This table holds 7 crystals of space group P3_212. Each row gives the lattice parameter c and volume per atom, calculated with PBEsol in VASP.

```
crystal   c (Å)  volume per atom (Å³)
TaSiGe   6.6445                 15.06
TaSiAs   6.7334                 15.32
TaSiSn   6.9739                 17.29
TaGaSi   6.6981                 15.24
AlMoSi   6.5709                 14.08
AlMoGe   6.6613                 14.78
MoSiGe   6.6653                 14.04
```

At the top of the volume per atom scale stands TaSiSn, with 17.29 Å³. At the bottom stands MoSiGe, with 14.04 Å³. Crystals with a larger lattice parameter c mostly have a larger volume per atom as well. An exception is MoSiGe against TaSiGe: MoSiGe has the larger lattice parameter c of the two (6.6653 Å against 6.6445 Å), yet its volume per atom of 14.04 Å³ is smaller than that of TaSiGe (15.06 Å³). The mean volume per atom is 14.30 Å³ for the 3 crystals that contain molybdenum and 15.73 Å³ for all others.